The values in the table were obtained from mBJ calculations in VASP 6.6.1 and cover the minimum direct gaps of 11 crystals of space group P-3m1. Structural relaxation had been carried out earlier with r2SCAN, and the relaxed structures were used as given. No calculation was needed for the mean atomic mass, which followed from the formula.

```
crystal,mean atomic mass (u),minimum direct gap (eV)
Mg3P2,27.0,2.715
YScGa2O6,36.9,5.091
Mg4ZnHgO6,38.3,1.996
ScAl2BiO6,40.4,3.673
Mg3As2,44.6,1.830
LaAl2BiO6,49.8,3.926
Ba3HfTi2O9,55.3,3.285
Mg3Sb2,63.3,1.731
GaAg2BiO4,69.8,2.554
ScAu2BiO4,89.0,2.422
SrCa2Te3,91.8,3.074
```

In this set, the minimum direct gap was largest for YScGa2O6, with 5.091 eV, and smallest for Mg3Sb2, with 1.731 eV. Within this set, knowing the minimum direct gap of a crystal said little about its mean atomic mass. These calculations did not show whether all of these crystals can be made, and some of them exist only on paper.